### Table of density, lattice parameter c, mean nearest-neighbour distance and formation energy for crystals of space group P3m1 that contain hydrogen

For 7 crystals of space group P3m1 that contain hydrogen, the density, lattice parameter c, mean nearest-neighbour distance and formation energy were calculated at the vdW-DF-cx level using SIESTA. The results are collected in the following table.

```json
[
  {"crystal": "Ca2PH", "density (g/cm³)": 1.933, "c (Å)": 6.38, "mean nearest-neighbour distance (Å)": 2.51, "formation energy (eV/atom)": -0.91},
  {"crystal": "Sr2PH", "density (g/cm³)": 2.978, "c (Å)": 6.90, "mean nearest-neighbour distance (Å)": 2.69, "formation energy (eV/atom)": -0.91},
  {"crystal": "BaAlSiH", "density (g/cm³)": 3.871, "c (Å)": 5.11, "mean nearest-neighbour distance (Å)": 2.16, "formation energy (eV/atom)": -0.58},
  {"crystal": "Pb2PH", "density (g/cm³)": 7.860, "c (Å)": 6.74, "mean nearest-neighbour distance (Å)": 2.59, "formation energy (eV/atom)": 0.24},
  {"crystal": "AlSiPbH", "density (g/cm³)": 5.868, "c (Å)": 4.89, "mean nearest-neighbour distance (Å)": 2.12, "formation energy (eV/atom)": 0.20},
  {"crystal": "SrCdSnH2", "density (g/cm³)": 5.725, "c (Å)": 4.69, "mean nearest-neighbour distance (Å)": 2.06, "formation energy (eV/atom)": -0.40},
  {"crystal": "CdSnPbH2", "density (g/cm³)": 7.756, "c (Å)": 4.65, "mean nearest-neighbour distance (Å)": 2.03, "formation energy (eV/atom)": 0.24}
]
```

Crystals with a higher formation energy tend to have a higher density as well. At one end of the density range stands Pb2PH with 7.860 g/cm³. At the other end stands Ca2PH with 1.933 g/cm³.